The table lists the density, mean nearest-neighbour distance, band gap and lattice parameter c of 6 crystals of space group I4_1/a that contain gold, calculated with PBEsol in GPAW 26.7.0. PBEsol tends to give band gaps below the measured values.

<table>
<tr><th>crystal</th><th>density (g/cm³)</th><th>mean nearest-neighbour distance (Å)</th><th>band gap (eV)</th><th>c (Å)</th></tr>
<tr><td>CaAu2O4</td><td>9.07</td><td>2.08</td><td>1.6</td><td>10.1193</td></tr>
<tr><td>In4Au</td><td>9.13</td><td>2.85</td><td>0.0</td><td>12.5682</td></tr>
<tr><td>ZnAu2O4</td><td>10.34</td><td>2.03</td><td>1.2</td><td>10.4618</td></tr>
<tr><td>SrAu2O4</td><td>9.21</td><td>2.11</td><td>1.5</td><td>10.2492</td></tr>
<tr><td>Au2PbO4</td><td>11.07</td><td>2.11</td><td>0.3</td><td>10.2998</td></tr>
<tr><td>BaAu2O4</td><td>9.19</td><td>2.13</td><td>1.4</td><td>10.3448</td></tr>
</table>

At the two ends of the lattice parameter c range are In4Au, with 12.5682 Å, and CaAu2O4, with 10.1193 Å. Sorting by lattice parameter c roughly reverses the order by band gap: a larger lattice parameter c mostly goes with a smaller band gap. Compare ZnAu2O4 and Au2PbO4: the lattice parameter c of ZnAu2O4 is larger (10.4618 Å against 10.2998 Å), while its band gap of 1.2 eV is larger than the 0.3 eV of Au2PbO4. SrAu2O4 and Au2PbO4 have nearly the same lattice parameter c (10.2492 Å and 10.2998 Å) but clearly different band gaps (1.5 eV and 0.3 eV).